Densities for a set of crystals of space group P-3m1 that contain sulfur

The table below lists the densities of 10 crystals of space group P-3m1 that contain sulfur, as calculated with PBE in VASP. No calculation is needed for the mean atomic mass, which is determined by the formula of each crystal.

```
crystal,mean atomic mass (u),density (g/cm³)
W2S3,92.8,9.6
Tl3S2,135.5,7.5
Sn3Se2S,91.0,5.6
Zn2CdSeS2,64.4,5.6
Sn3SeS2,83.2,5.3
Sn2SeS3,68.8,5.1
ZrSn2S3,70.8,5.0
Mg4CdS3,38.2,3.2
GaSi2S2,38.0,3.0
Ca5Si2S2,35.6,2.5
```

The mean atomic mass and the density are seen to rise together in most cases, so that crystals with a higher mean atomic mass tend to show a higher density. The trend does not hold for ZrSn2S3 and Zn2CdSeS2: although ZrSn2S3 has the higher mean atomic mass of the two (70.8 u against 64.4 u), its density of 5.0 g/cm³ is lower than the 5.6 g/cm³ of Zn2CdSeS2. For ZrSn2S3, the volume per atom is 23.7 Å³, whereas for Zn2CdSeS2 it is 19.0 Å³. This difference is large enough that ZrSn2S3 is the less dense crystal, even though its atoms are heavier on average. A similar mean atomic mass does not guarantee a similar density. For W2S3 and Sn3Se2S, the mean atomic mass is 92.8 u and 91.0 u, but the density is 9.6 g/cm³ and 5.6 g/cm³.